**Volume per atom, Poisson's ratio and elastic constant C44 of crystals of three elements**

For 18 crystals of three elements, the volume per atom, Poisson's ratio and elastic constant C44 were calculated with SevenNet-0, using SevenNet, and the results are collected in the following table.

```
crystal,structure,volume per atom (Å³),Poisson's ratio,C44 (GPa)
Lu3InS4,Pm-3m,20.472,0.391,5.1
Pd3GePb2,R-3m,19.692,0.428,5.8
RbHgF3,cubic perovskite,19.878,0.354,10.3
KPdF3,cubic perovskite,16.044,0.375,12.5
LiMn2Se4,spinel,21.505,0.344,13.3
NaYF4,R-3m,14.422,0.262,24.4
CdPbO3,R-3,14.732,0.357,26.5
AlCuPt,P3m1,14.324,0.408,27.9
TiTaW2,P4/mmm,16.514,0.417,31.5
Fe3Co2Pd,P-3m1,12.142,0.338,31.9
MgFeGe,P-62m,15.046,0.325,41.3
AlCoCu2,P-3m1,12.361,0.361,42.5
TaNbW2,F-43m,17.058,0.429,45.7
LuGaO3,R-3,11.807,0.341,68.0
Ni2CuPt12,I4/m,14.911,0.404,71.0
FeNi6Pt,P4/mmm,11.543,0.376,91.6
Al2FeRu,P4/mmm,12.851,0.292,97.8
HfMo3N4,P-3m1,10.575,0.349,108.5
```

Of the crystals listed, HfMo3N4 has the highest elastic constant C44, 108.5 GPa, and Lu3InS4 the lowest, 5.1 GPa. In general, a higher elastic constant C44 goes together with a smaller volume per atom. Not every pair follows this pattern. For TaNbW2 the elastic constant C44 is 45.7 GPa and for NaYF4 it is 24.4 GPa, so TaNbW2 has the higher elastic constant C44, yet the volume per atom of TaNbW2, 17.058 Å³, is larger than the 14.422 Å³ of NaYF4.